**Calculated volume per atom and density of crystals of space group I4/mmm that contain selenium**

The table below lists the volume per atom and density of 19 crystals of space group I4/mmm that contain selenium, calculated with SevenNet-0 in SevenNet 0.13.0.

| crystal | volume per atom (Å³) | density (g/cm³) |
|---|---|---|
| ZnSn2Se3 | 25.522 | 5.9 |
| BaAg2Se2 | 25.447 | 6.7 |
| Sb2SeO2 | 17.287 | 6.8 |
| Pb3Te2Se | 33.697 | 7.8 |
| KNi2Se2 | 20.901 | 5.0 |
| Ge3Te2Se | 25.861 | 5.9 |
| Ba3SeO2 | 28.274 | 5.1 |
| Sc2SeO2 | 14.978 | 4.5 |
| Nb2Se5 | 40.893 | 3.4 |
| Ga2SeO2 | 13.620 | 6.1 |
| Cd3Te2Se | 27.496 | 6.8 |
| Eu2ZnSe3 | 26.257 | 6.4 |
| Mg4CuSe5 | 20.360 | 4.5 |
| KCu2Se2 | 21.718 | 5.0 |
| ZnCd2Se3 | 22.389 | 6.5 |
| AgTe2Se | 26.869 | 6.8 |
| Bi2SeO2 | 19.082 | 9.2 |
| Pb3SeS2 | 28.100 | 7.5 |
| Sn3Te2Se | 31.343 | 6.1 |

Sorting the entries by density gives no recognizable pattern in the volume per atom. Density equals the mean atomic mass divided by the volume per atom. With mass in u and volume in Å³, multiplying by 1.6605 gives g/cm³. At 9.2 g/cm³, the density of Bi2SeO2 is the highest in the table, while Nb2Se5 has the lowest, 3.4 g/cm³.